# Results for crystals of space group Pm-3m: density and net spin moment per atom

For 11 crystals of space group Pm-3m, the density and net spin moment per atom were computed with VASP 6.6.1 using PBEsol. The values are collected in the table below.

| crystal | density (g/cm³) | net moment per atom (μB) |
|---|---|---|
| Ca3VO4 | 3.9 | 0.000 |
| CoMo15 | 10.3 | 0.094 |
| CoNi3W8 | 15.2 | 0.175 |
| TiCo3N | 7.7 | 0.458 |
| ErRh3C | 11.6 | 0.570 |
| Mn3SnC | 8.7 | 0.605 |
| Mn3ZnN | 7.8 | 0.754 |
| TiCr3N4 | 6.2 | 0.897 |
| Pr3InO | 8.2 | 1.429 |
| Fe13Si3 | 7.9 | 1.433 |
| Fe13Sn3 | 9.0 | 1.782 |

In this set, knowing the net spin moment per atom of a crystal says little about its density. Of the crystals listed, Fe13Sn3 has the largest net spin moment per atom, at 1.782 μB, and Ca3VO4 the smallest, at 0.000 μB.